Table of basal-plane product of resistivity and mean free path, basal-plane Drude plasma energy and bulk modulus for crystals that contain molybdenum

We ran PBEsol calculations in Quantum ESPRESSO for 11 crystals that contain molybdenum. The table shows the resulting basal-plane product of resistivity and mean free path, basal-plane Drude plasma energy and bulk modulus.

```
crystal	basal-plane product of resistivity and mean free path (×10⁻¹⁶ Ω m²)	basal-plane Drude plasma energy (eV)	bulk modulus (GPa)
MoC (WC type)	15.1	4.462	374.0
TiMoN2 (P-6m2)	19.7	2.492	330.8
NbMo3 (P4/mmm)	7.4	7.795	257.3
NbMoN (P3m1)	7.5	6.226	255.2
HfMoN (P3m1)	14.2	4.467	241.7
MoSi2 (I4/mmm)	58.7	2.220	220.3
TiMo2 (CdI2 type)	6.6	6.064	216.3
NbVMo (I4mm)	5.6	7.111	215.1
AgMo3 (P4/mmm)	7.1	5.599	210.2
MoSiGe (I4mm)	61.8	2.119	199.3
MoSb (WC type)	14.7	4.287	157.1
```

- The table shows no clear link between bulk modulus and basal-plane Drude plasma energy.
- The bulk modulus ranges from 157.1 GPa for MoSb to 374.0 GPa for MoC.
- Compare MoSi2 and TiMo2. The bulk modulus is almost equal (220.3 GPa and 216.3 GPa). The basal-plane Drude plasma energy is clearly different (2.220 eV and 6.064 eV).